For 20 crystals of space group R-3m we calculated the density of states near the Fermi level and mean nearest-neighbour distance with PBEsol in Quantum ESPRESSO 7.5, and the table collects those values.

```
crystal     DOS within 0.2 eV of the Fermi level (states/eV per atom)  mean nearest-neighbour distance (Å)
BSb                                                             0.069                               2.0029
Au4C3                                                           0.422                               2.0965
Hf3V2N5                                                         0.476                               2.1515
ZrNb4N5                                                         0.429                               2.1959
Co2PF                                                           0.680                               2.2128
ZrHf3N4                                                         0.303                               2.2440
VGaS2                                                           0.447                               2.3959
Y2C                                                             0.915                               2.4521
Cu6Pt                                                           0.329                               2.5146
Rh3Pb2Se2                                                       0.468                               2.5487
LiAl2AgPd4                                                      0.391                               2.5619
Li3Al2                                                          0.196                               2.7143
TaCu                                                            0.757                               2.7555
AuPd                                                            0.646                               2.8088
Ag                                                              0.274                               2.8522
ZnGeTe2                                                         0.314                               2.8642
TiTa                                                            1.508                               2.9101
HgGeTe2                                                         0.386                               2.9450
K6SeC                                                           0.780                               3.0330
InSn                                                            0.472                               3.2888
```

For mean nearest-neighbour distance and density of states near the Fermi level, there's no clear pattern across the table. Among these crystals, TiTa has the highest density of states near the Fermi level, 1.508 states/eV per atom, while BSb has the lowest, 0.069 states/eV per atom. So two crystals can match in mean nearest-neighbour distance and still differ in density of states near the Fermi level: TiTa and HgGeTe2 have 2.9101 Å and 2.9450 Å, but 1.508 states/eV per atom and 0.386 states/eV per atom.